For 10 crystals that contain carbon, the table gives the minimum optical phonon frequency, volume per atom, electronic permittivity and static permittivity. These values come from calculations with r2SCAN, carried out in the unnamed code.

```
crystal,min. optical phonon at Γ (cm⁻¹),volume per atom (Å³),electronic relative permittivity,static relative permittivity
YInCO (P6_3mc),59.01,15.7,7.502,19.96
ZrSiC2 (R3m),143.64,13.3,12.357,18.29
TiSiC2 (R3m),180.54,11.7,11.584,18.02
YAlCO (P6_3mc),105.71,13.4,6.726,17.39
HfSiC2 (R3m),140.56,13.1,10.528,15.29
ZnCd2C3N6 (C2/m),84.98,12.3,4.267,13.23
Si4GeC5 (I-4),287.22,10.6,6.755,9.99
BaC2 (C2/m),41.83,23.4,3.372,9.92
SiCN2 (Pmn2_1),161.78,8.9,5.136,7.81
K4GeCS6 (P-62m),20.75,28.3,3.254,6.03
```

On the whole, crystals with a higher minimum optical phonon frequency have a smaller volume per atom, though there are exceptions. ZrSiC2 does not fit this tendency: its minimum optical phonon frequency is higher than that of ZnCd2C3N6 (143.64 cm⁻¹ against 84.98 cm⁻¹), yet its volume per atom is larger (13.3 Å³ against 12.3 Å³).

The minimum optical phonon frequency spans from 20.75 cm⁻¹ for K4GeCS6 up to 287.22 cm⁻¹ for Si4GeC5. The 5 crystals that contain silicon have a mean minimum optical phonon frequency of 182.75 cm⁻¹, the others one of 62.46 cm⁻¹. Consider the series TiSiC2 180.54 cm⁻¹, ZrSiC2 143.64 cm⁻¹, HfSiC2 140.56 cm⁻¹. Only one element changes, moving down its group, and each step brings a smaller value of the minimum optical phonon frequency.

It should be said that such calculations cannot tell us whether each of these crystals can actually be made. Some are known only on paper.